This table holds 10 point defects in crystals that contain carbon. For each one it gives the maximum gap near the Fermi level and outward shift of the neighbours, as calculated with r2SCAN in VASP.

```
crystal,crystal structure,defect,max. gap near the Fermi level (eV),mean outward shift of neighbours (Å)
SiC,P6_3mc,"C vacancy (site 2 of 2), cell of 31 atoms",0.8,0.007
CaH2CClO3,C2/m,"Ca vacancy, cell of 31 atoms",4.1,0.066
CaCO3,R-3c,"O vacancy, cell of 39 atoms",3.7,-0.296
HfTi2Si3C6,P31m,"Si vacancy, cell of 35 atoms",1.0,0.304
TiSi4C5,Cm,"Si vacancy (site 4 of 4), cell of 29 atoms",0.4,0.235
MnCO3,R-3c,"Mn vacancy, cell of 39 atoms",2.1,0.228
Si5SnC6,P31m,"C-on-Si antisite (site 2 of 2), cell of 36 atoms",2.6,-0.203
Si5Ge2C,I-4,"Ge-on-C antisite, cell of 32 atoms",0.2,0.342
Si2C3,I-4m2,"C vacancy (site 4 of 4), cell of 49 atoms",1.1,-0.075
C,diamond,"C vacancy, cell of 53 atoms",2.2,0.122
```

As a rule, the maximum gap near the Fermi level is smaller where the outward shift of the neighbours is larger. The rule does not always hold. Among the departures from this tendency is the Mn vacancy in MnCO3. Its outward shift of the neighbours of 0.228 Å exceeds the 0.007 Å of the C vacancy in SiC, whereas its maximum gap near the Fermi level (2.1 eV) is larger than the 0.8 eV found for the C vacancy in SiC. The outward shift of the neighbours ranges from -0.296 Å for the O vacancy in CaCO3 to 0.342 Å for the Ge-on-C antisite in Si5Ge2C.